Change in volume per atom, distance to the site's neighbours and maximum gap near the Fermi level of point defects in crystals that contain tungsten

Here are change in volume per atom, distance to the site's neighbours and maximum gap near the Fermi level for 8 point defects in crystals that contain tungsten. All values come from r2SCAN+D3(BJ)-ATM calculations run in the unnamed plane-wave code.

| crystal | crystal structure | defect | change in volume (%) | mean distance to neighbours (Å) | max. gap near the Fermi level (eV) |
|---|---|---|---|---|---|
| WMo3SeS7 | P3m1 | I-doped, cell of 48 atoms | 1.4 | 2.80 | 0.71 |
| ZnWO4 | P2/c | Hf-doped, cell of 24 atoms | 0.9 | 2.09 | 3.40 |
| HfW2O8 | P-3m1 | Ta-doped, cell of 33 atoms | 0.3 | 1.85 | 4.09 |
| W2SeS3 | P3m1 | As-doped, cell of 24 atoms | -0.1 | 2.53 | 0.92 |
| MgWO4 | P2/c | Cu-doped, cell of 24 atoms | -0.2 | 2.08 | 1.58 |
| WMo3S8 | Cm | Ta-doped, cell of 48 atoms | -0.3 | 2.44 | 0.65 |
| WMoS4 | P-6m2 | 25% V | -1.3 | 2.35 | 0.87 |
| CaWO4 | I4_1/a | Mg-doped, cell of 24 atoms | -4.1 | 2.33 | 4.33 |

The distance to the site's neighbours runs from 1.85 Å for Ta-doped HfW2O8 up to 2.80 Å for I-doped WMo3SeS7. On the whole, crystals with a larger distance to the site's neighbours have a smaller maximum gap near the Fermi level, though not every pair follows this. Mg-doped CaWO4 and Cu-doped MgWO4 don't fit this. The distance to the site's neighbours of Mg-doped CaWO4 is larger (2.33 Å vs. 2.08 Å), but its maximum gap near the Fermi level of 4.33 eV is larger than the 1.58 eV of Cu-doped MgWO4. On average, the distance to the site's neighbours is 2.53 Å for the 4 crystals that contain sulfur and 2.09 Å for the others. For WMoS4 with 25% V and Mg-doped CaWO4 the distance to the site's neighbours is close, 2.35 Å against 2.33 Å. The maximum gap near the Fermi level is not: 0.87 eV against 4.33 eV.